**Crystals of space group Pmmm, computed Poisson's ratio and formation energy**

The table below lists the Poisson's ratio and formation energy of 9 crystals of space group Pmmm, calculated with PBEsol in the unnamed code.

| crystal | Poisson's ratio | formation energy (eV/atom) |
|---|---|---|
| Hf3VN4 | 0.2493 | -1.656 |
| Ca3SnSe4 | 0.2506 | -1.626 |
| Sc3GaN4 | 0.2273 | -1.548 |
| Ti3MoN4 | 0.2839 | -1.533 |
| TiPtSi2 | 0.3870 | -0.661 |
| AlCuPd2 | 0.3351 | -0.578 |
| VPdPt | 0.3056 | -0.454 |
| AlNiCuIr | 0.3319 | -0.378 |
| Ta2SiGe | 0.3100 | -0.204 |

The highest Poisson's ratio in the table belongs to TiPtSi2, at 0.3870. The lowest belongs to Sc3GaN4, at 0.2273. Crystals with a higher Poisson's ratio tend to have a higher formation energy as well. The tendency does not hold for TiPtSi2 and Ta2SiGe. Although the Poisson's ratio of TiPtSi2 is higher (0.3870, compared with 0.3100), its formation energy of -0.661 eV/atom is lower than the -0.204 eV/atom of Ta2SiGe. Taking the 3 crystals that contain nitrogen as a group gives a mean Poisson's ratio of 0.2535, compared with 0.3200 for the rest of the table.